All density, formation energy and lattice parameter a values in the following table come from MACE-MPA-0 calculations in MACE. The table covers 6 crystals of space group P4/mbm that contain germanium.

\begin{tabular}{lrrr}
\hline
crystal & density (g/cm³) & formation energy (eV/atom) & a (Å) \\
\hline
FeGePb & 9.8 & 0.2560 & 6.39 \\
Zn3Ge2 & 6.3 & 0.2120 & 6.71 \\
Hf3Ge2 & 12.1 & -0.7057 & 7.12 \\
Ga3Ge2 & 6.0 & 0.1461 & 7.18 \\
Al3Ge2 & 4.2 & 0.1643 & 7.63 \\
CsGeI3 & 4.5 & -0.9853 & 8.52 \\
\hline
\end{tabular}

The formation energy ranges from -0.9853 eV/atom for CsGeI3 up to 0.2560 eV/atom for FeGePb. On the whole, formation energy falls as lattice parameter a rises in this table, though not in every case. There are exceptions, such as Al3Ge2 and Hf3Ge2: Al3Ge2 has the larger lattice parameter a (7.63 Å against 7.12 Å), yet its formation energy is higher (0.1643 eV/atom against -0.7057 eV/atom). Hf3Ge2 and Ga3Ge2 have nearly the same lattice parameter a (7.12 Å and 7.18 Å) but clearly different formation energies (-0.7057 eV/atom and 0.1461 eV/atom).